### Minimum direct gaps of crystals of four elements

Listed here are 6 crystals of four elements with their minimum direct gaps. The values come from calculations with vdW-DF-C09, run in SIESTA 5.4.2. The crystal structures had been relaxed with r2SCAN+D3(BJ) before these calculations. Being fixed by the formula, the mean atomic mass is listed for reference and was not calculated.

\begin{tabular}{lrrr}
\hline
crystal & structure & mean atomic mass (u) & minimum direct gap (eV) \\
\hline
SnH4N2F2 & C2/m & 20.97 & 3.3 \\
Mg2In2Te2Se3 & P-3m1 & 85.60 & 1.3 \\
Al8Te2Se3S3 & Cm & 50.26 & 1.2 \\
Y2Bi2Te3Se3 & Cm & 121.55 & 1.0 \\
CdSnTeSe & R3m & 109.42 & 0.4 \\
GaIn5Te3Se3 & Cm & 105.29 & 0.3 \\
\hline
\end{tabular}

Crystals with a higher mean atomic mass tend to have a smaller minimum direct gap. Against the trend, Y2Bi2Te3Se3 combines a higher mean atomic mass than GaIn5Te3Se3 (121.55 u versus 105.29 u) with a larger minimum direct gap (1.0 eV versus 0.3 eV). Between GaIn5Te3Se3, at 0.3 eV, and SnH4N2F2, at 3.3 eV, lie all other minimum direct gaps of the table.